Each row of the table belongs to one of 13 crystals with the zinc-blende structure and gives elastic constant C11 and lattice parameter a, calculated with PET-MAD-S 1.6 in UPET 0.3.1.

```
crystal  C11 (GPa)  a (Å)
CdTe            43   6.55
BeS            156   4.87
ZnSe            86   5.67
GaSb            74   6.14
AlAs           104   5.68
MoC            245   4.68
ZrC            194   5.09
TaC            319   4.82
CuCl            68   5.35
AgBr            30   6.25
InBi            48   6.75
CdO            113   5.06
CuS            113   5.17
```

A tendency is clear: where the lattice parameter a is larger, the elastic constant C11 is mostly lower. Against the trend, the elastic constant C11 of AlAs (104 GPa) is higher than that of CuCl (68 GPa), even though the lattice parameter a of AlAs is larger, 5.68 Å against 5.35 Å.